Collected here are 16 crystals of four elements together with their density and volume per atom, as calculated in MACE with MACE-MPA-0.

| crystal | density (g/cm³) | volume per atom (Å³) |
|---|---|---|
| MgFePbH6 (F-43m) | 5.914 | 9.15 |
| Hf2Ti4C3N3 (Cm) | 8.173 | 10.61 |
| La3Ti2AlO9 (P-3m1) | 6.349 | 11.92 |
| ZrSi4GeN8 (Pm) | 3.838 | 12.00 |
| Zr2HfCN2 (Immm) | 9.049 | 12.26 |
| KScZr2O6 (P4/mmm) | 4.269 | 14.10 |
| Ba3CdSn4O12 (Pmm2) | 6.946 | 14.24 |
| W2MoTeO12 (Pmmm) | 5.699 | 14.26 |
| LaTaCd2N4 (I-4m2) | 8.704 | 14.32 |
| RbLaIrO4 (I4mm) | 7.772 | 14.67 |
| TaNb3Bi2As2 (Pmm2) | 10.504 | 20.30 |
| Sc4Pd3PtSb4 (P-43m) | 7.587 | 21.54 |
| Al2Ga2AsP3 (Pm) | 3.477 | 21.57 |
| Al2In2AsP3 (Amm2) | 3.889 | 24.09 |
| GaInTeSe (Amm2) | 5.505 | 29.50 |
| Cd3SnSe2S2 (P3m1) | 4.727 | 29.77 |

The highest density belongs to TaNb3Bi2As2 (10.504 g/cm³) and the lowest to Al2Ga2AsP3 (3.477 g/cm³). The density does not follow the volume per atom in any clear way here.

The density of a crystal is its mean atomic mass divided by its volume per atom. With the mass in u and the volume in Å³, multiplying this ratio by 1.6605 gives the density in g/cm³. The mean density is 4.572 g/cm³ for the 3 crystals that contain aluminium and 6.822 g/cm³ for those that do not. Although the volume per atom of KScZr2O6 (14.10 Å³) is close to that of LaTaCd2N4 (14.32 Å³), their densities differ clearly: 4.269 g/cm³ against 8.704 g/cm³.